## Calculated formation energy, volume per atom and density of crystals that contain gallium

For 16 crystals that contain gallium, we collect here the formation energy, volume per atom and density as calculated with PBE+D3(BJ) using GPAW 26.7.0. The mean atomic mass is included for reference. It follows from the formula and is not an outcome of the calculations.

```
crystal                formation energy (eV/atom)  volume per atom (Å³)  mean atomic mass (u)  density (g/cm³)
VGaTe4 (P-6m2)                             -0.087                  24.8                   105            7.041
GaTlTeSe (P6_3mc)                          -0.205                  29.9                   120            6.683
GaInBiAs (Pmm2)                            -0.033                  30.1                   117            6.452
GaSe (rock salt)                           -0.437                  20.2                    74            6.113
GaSbI (P-3m1)                              -0.157                  29.0                   106            6.072
GaAuBr4 (C2/m)                             -0.642                  28.5                    98            5.686
Ga4Te3Se (P3m1)                            -0.359                  28.6                    93            5.375
GaInSe2 (P3m1)                             -0.505                  26.7                    86            5.326
Ga5InAs6 (P3m1)                            -0.255                  24.0                    76            5.258
Ga6Te4SeS (Cm)                             -0.404                  27.9                    87            5.163
Ba2GaAuBr8 (P4mm)                          -1.440                  32.0                    98            5.104
LiGaGe (P6_3mc)                            -0.306                  17.0                    50            4.849
GaAuCl4 (C2/m)                             -0.725                  23.4                    68            4.824
Al3Ga5Te2Se3S3 (P3m1)                      -0.567                  24.7                    64            4.284
Al5Ga3Te2Se3S3 (P3m1)                      -0.565                  24.7                    58            3.919
GaS (zinc blende)                          -0.282                  24.8                    51            3.401
```

At one end of the range sits VGaTe4, with a density of 7.041 g/cm³. At the other end is GaS, with 3.401 g/cm³. The mean atomic mass and the density tend to rise together, with a higher mean atomic mass generally accompanied by a higher density. Not every crystal follows this pattern. Compare Ba2GaAuBr8 and GaSe, whose mean atomic mass values are 98 u and 74 u, respectively. Although the mean atomic mass of Ba2GaAuBr8 is higher, its density (5.104 g/cm³) is lower than that of GaSe (6.113 g/cm³). A volume per atom of 32.0 Å³ for Ba2GaAuBr8, against 20.2 Å³ for GaSe, is why Ba2GaAuBr8 ends up less dense even though its atoms are heavier. Density is mean atomic mass divided by volume per atom, and here the volume difference outweighs the mass difference. The 4 crystals that contain sulfur have a mean density of 4.192 g/cm³, compared with 5.732 g/cm³ for the rest.